**Crystals that contain phosphorus: minimum direct gaps**

Calculations with G0W0@PBE, run in ABINIT, supply the minimum direct gaps of the 17 crystals that contain phosphorus in the table. All calculations start from structures that PBEsol had already relaxed. The mean atomic mass in the table follows from the formula and not from the calculations.

| crystal | structure | minimum direct gap (eV) | mean atomic mass (u) |
|---|---|---|---|
| Al2SbP | P3m1 | 0.9 | 51.7 |
| AlB2PN2 | P3m1 | 2.2 | 17.9 |
| GaBP2 | P3m1 | 1.8 | 35.6 |
| AlGa2AsP2 | P3m1 | 2.2 | 50.5 |
| GaBP2 | P-4m2 | 1.5 | 35.6 |
| LiMgP | half-Heusler | 3.5 | 20.7 |
| Mg3P2 | P-3m1 | 2.5 | 27.0 |
| CaCd2P2 | P-3m1 | 1.5 | 65.4 |
| Ga2BP3 | P3m1 | 1.6 | 40.5 |
| Al2GaAs2P | P3m1 | 2.0 | 50.8 |
| Al3As2P | P3m1 | 2.9 | 43.6 |
| AlIn2AsP2 | Cm | 1.6 | 65.6 |
| Ga2AsP | P3m1 | 1.4 | 61.3 |
| NaLi2P | Heusler | 3.4 | 17.0 |
| Al2AsP | P-4m2 | 2.1 | 40.0 |
| Al2AsP | P3m1 | 2.7 | 40.0 |
| In2AsP | P3m1 | 0.6 | 83.9 |

LiMgP has the largest minimum direct gap in the table, 3.5 eV, and In2AsP the smallest, 0.6 eV. As a rule, the crystals with the higher mean atomic mass show the smaller minimum direct gap.

Compare AlGa2AsP2 with GaBP2 (P-4m2): the mean atomic mass of AlGa2AsP2, 50.5 u, exceeds that of GaBP2 (P-4m2), 35.6 u, yet the minimum direct gap of AlGa2AsP2, 2.2 eV, is larger than the 1.5 eV of GaBP2 (P-4m2). A further exception involves Al3As2P and GaBP2 (P3m1). The mean atomic mass of Al3As2P is higher than that of GaBP2 (P3m1) (43.6 u versus 35.6 u), but the minimum direct gap of Al3As2P, at 2.9 eV, is larger than the 1.8 eV of GaBP2 (P3m1). The minimum direct gap drops step by step as one element descends its group: Al2AsP (P3m1) 2.7 eV, Ga2AsP 1.4 eV, In2AsP 0.6 eV.